**Table of formation energy and mean nearest-neighbour distance for crystals of two elements**

Calculated quantities: formation energy and mean nearest-neighbour distance. Set: 9 crystals of two elements. Method: PBE. Program: GPAW.

| crystal | structure | formation energy (eV/atom) | mean nearest-neighbour distance (Å) |
|---|---|---|---|
| InI | rock salt | −0.578 | 3.5103 |
| In2Au3 | P-3m1 | −0.189 | 2.8292 |
| PdSb | NiAs type | −0.423 | 2.7818 |
| TaPd3 | I4/mmm | −0.479 | 2.7760 |
| TiSb | zinc blende | 0.242 | 2.7096 |
| Nb3Zn | Pmm2 | 0.131 | 2.6833 |
| Mo5Ge3 | I4/mcm | −0.126 | 2.5703 |
| Ni5Se8 | C2/m | −0.276 | 2.4059 |
| CrO2 | fluorite | −1.615 | 2.0412 |

The highest formation energy in the table belongs to TiSb (0.242 eV/atom), the lowest to CrO2 (−1.615 eV/atom). The values of mean nearest-neighbour distance and formation energy in the table are not related in a clear way.